**Films that contain iron: maximum atomic spin moment and density of states near the Fermi level**

The table lists the maximum atomic spin moment and density of states near the Fermi level of 13 films that contain iron, all calculated with PBE in GPAW. The atoms sit where a prior PBEsol relaxation put them.

\begin{tabular}{lrrrr}
\hline
crystal & crystal structure & film & max. spin moment of an atom (μB) & DOS within 0.2 eV of the Fermi level (states/eV per atom) \\
\hline
NbZn2Fe(110) & P4/mmm & 7.7 Å & 2.5 & 0.6 \\
FeCo4(001) & C2/m & 5.3 Å & 2.4 & 1.2 \\
MnGaFeBi(100) & Pmn2\_1 & 4.1 Å & 3.4 & 1.0 \\
Fe2TeSe(11-20) & P-6m2 & 7.8 Å & 1.6 & 1.2 \\
Fe3Ge(0001) & P6\_3/mmc & 4.2 Å & 2.2 & 1.0 \\
Fe2As(100) & P4/nmm & 8.9 Å & 2.5 & 0.9 \\
Fe2SnSb3(010) & – & 13 Å, Sn at the surface & 1.4 & 0.6 \\
FeCo(010) & Cmme & 5.9 Å & 2.6 & 1.0 \\
FePd(11-20) & R-3m & 5.3 Å & 3.0 & 0.8 \\
FePt(101) & P4/mmm & 6.5 Å & 2.9 & 0.9 \\
LaFe2BiP(101) & – & 7 Å, Bi at the surface & 1.9 & 0.6 \\
MnAl2FeSn2(001) & P-4m2 & 17.9 Å & 2.2 & 0.6 \\
FeCo2Pt(110) & Pmmm & 6.3 Å & 2.8 & 1.1 \\
\hline
\end{tabular}

Plot density of states near the Fermi level against maximum atomic spin moment for this set and you get a scatter without an obvious trend. MnGaFeBi(100) has the largest maximum atomic spin moment in the table, 3.4 μB, while Fe2SnSb3(010) has the smallest, 1.4 μB.